# Results for crystals of two elements: minimum optical phonon frequency, density, mean nearest-neighbour distance and maximum zone-centre phonon frequency without LO shift

Using PBEsol in Quantum ESPRESSO 7.5, we calculate the minimum optical phonon frequency, density, mean nearest-neighbour distance and maximum zone-centre phonon frequency without LO shift for each of 20 crystals of two elements. The table shows the values.

```json
[
  {"crystal": "Hf2Hg (I4/mmm)", "min. optical phonon at Γ (cm⁻¹)": 89, "density (g/cm³)": 14.70, "mean nearest-neighbour distance (Å)": 3.019, "max. phonon at Γ, no LO shift (cm⁻¹)": 156.9},
  {"crystal": "TaPd3 (Cu3Au type)", "min. optical phonon at Γ (cm⁻¹)": 112, "density (g/cm³)": 13.81, "mean nearest-neighbour distance (Å)": 2.771, "max. phonon at Γ, no LO shift (cm⁻¹)": 208.2},
  {"crystal": "YPb3 (Cu3Au type)", "min. optical phonon at Γ (cm⁻¹)": 68, "density (g/cm³)": 10.65, "mean nearest-neighbour distance (Å)": 3.396, "max. phonon at Γ, no LO shift (cm⁻¹)": 124.4},
  {"crystal": "PtGe2 (fluorite)", "min. optical phonon at Γ (cm⁻¹)": 166, "density (g/cm³)": 10.51, "mean nearest-neighbour distance (Å)": 2.594, "max. phonon at Γ, no LO shift (cm⁻¹)": 172.8},
  {"crystal": "PtS (P4_2/mmc)", "min. optical phonon at Γ (cm⁻¹)": 108, "density (g/cm³)": 10.33, "mean nearest-neighbour distance (Å)": 2.304, "max. phonon at Γ, no LO shift (cm⁻¹)": 477.8},
  {"crystal": "AuSb2 (Pa-3)", "min. optical phonon at Γ (cm⁻¹)": 40, "density (g/cm³)": 9.84, "mean nearest-neighbour distance (Å)": 2.768, "max. phonon at Γ, no LO shift (cm⁻¹)": 160.0},
  {"crystal": "GePb2 (fluorite)", "min. optical phonon at Γ (cm⁻¹)": 74, "density (g/cm³)": 9.10, "mean nearest-neighbour distance (Å)": 3.067, "max. phonon at Γ, no LO shift (cm⁻¹)": 113.5},
  {"crystal": "NbN (WC type)", "min. optical phonon at Γ (cm⁻¹)": 526, "density (g/cm³)": 8.34, "mean nearest-neighbour distance (Å)": 2.215, "max. phonon at Γ, no LO shift (cm⁻¹)": 547.9},
  {"crystal": "PdGe2 (fluorite)", "min. optical phonon at Γ (cm⁻¹)": 155, "density (g/cm³)": 7.81, "mean nearest-neighbour distance (Å)": 2.590, "max. phonon at Γ, no LO shift (cm⁻¹)": 174.7},
  {"crystal": "ZrZn2 (cubic Laves)", "min. optical phonon at Γ (cm⁻¹)": 105, "density (g/cm³)": 7.68, "mean nearest-neighbour distance (Å)": 2.717, "max. phonon at Γ, no LO shift (cm⁻¹)": 279.4},
  {"crystal": "AlCu3 (Fm-3m)", "min. optical phonon at Γ (cm⁻¹)": 165, "density (g/cm³)": 7.57, "mean nearest-neighbour distance (Å)": 2.494, "max. phonon at Γ, no LO shift (cm⁻¹)": 301.3},
  {"crystal": "Co2P (antifluorite)", "min. optical phonon at Γ (cm⁻¹)": 312, "density (g/cm³)": 7.49, "mean nearest-neighbour distance (Å)": 2.205, "max. phonon at Γ, no LO shift (cm⁻¹)": 419.4},
  {"crystal": "LiZn2 (P6/mmm)", "min. optical phonon at Γ (cm⁻¹)": -40, "density (g/cm³)": 5.38, "mean nearest-neighbour distance (Å)": 2.539, "max. phonon at Γ, no LO shift (cm⁻¹)": 311.3},
  {"crystal": "TiBr2 (fluorite)", "min. optical phonon at Γ (cm⁻¹)": 154, "density (g/cm³)": 4.99, "mean nearest-neighbour distance (Å)": 2.821, "max. phonon at Γ, no LO shift (cm⁻¹)": 161.3},
  {"crystal": "NiP2 (C2/c)", "min. optical phonon at Γ (cm⁻¹)": 100, "density (g/cm³)": 4.71, "mean nearest-neighbour distance (Å)": 2.179, "max. phonon at Γ, no LO shift (cm⁻¹)": 462.4},
  {"crystal": "GaF3 (R-3c)", "min. optical phonon at Γ (cm⁻¹)": 132, "density (g/cm³)": 4.47, "mean nearest-neighbour distance (Å)": 1.899, "max. phonon at Γ, no LO shift (cm⁻¹)": 640.5},
  {"crystal": "Al2O3 (R-3)", "min. optical phonon at Γ (cm⁻¹)": 275, "density (g/cm³)": 3.75, "mean nearest-neighbour distance (Å)": 1.855, "max. phonon at Γ, no LO shift (cm⁻¹)": 725.7},
  {"crystal": "Si3Sn (P3m1)", "min. optical phonon at Γ (cm⁻¹)": 64, "density (g/cm³)": 3.63, "mean nearest-neighbour distance (Å)": 2.415, "max. phonon at Γ, no LO shift (cm⁻¹)": 459.6},
  {"crystal": "AlN (wurtzite)", "min. optical phonon at Γ (cm⁻¹)": 236, "density (g/cm³)": 3.25, "mean nearest-neighbour distance (Å)": 1.893, "max. phonon at Γ, no LO shift (cm⁻¹)": 718.2},
  {"crystal": "SiS2 (rutile)", "min. optical phonon at Γ (cm⁻¹)": -83, "density (g/cm³)": 2.98, "mean nearest-neighbour distance (Å)": 2.236, "max. phonon at Γ, no LO shift (cm⁻¹)": 519.7}
]
```

The mean nearest-neighbour distance tends to rise with the density: where the density is higher, the mean nearest-neighbour distance is mostly larger too. The tendency does not hold for PtS and TiBr2. Although PtS has the higher density of the two, 10.33 g/cm³ against 4.99 g/cm³, its mean nearest-neighbour distance of 2.304 Å is smaller than the 2.821 Å of TiBr2.

In the phonon table, a negative frequency marks an imaginary mode. Such a mode shows that the structure is not stable in this form.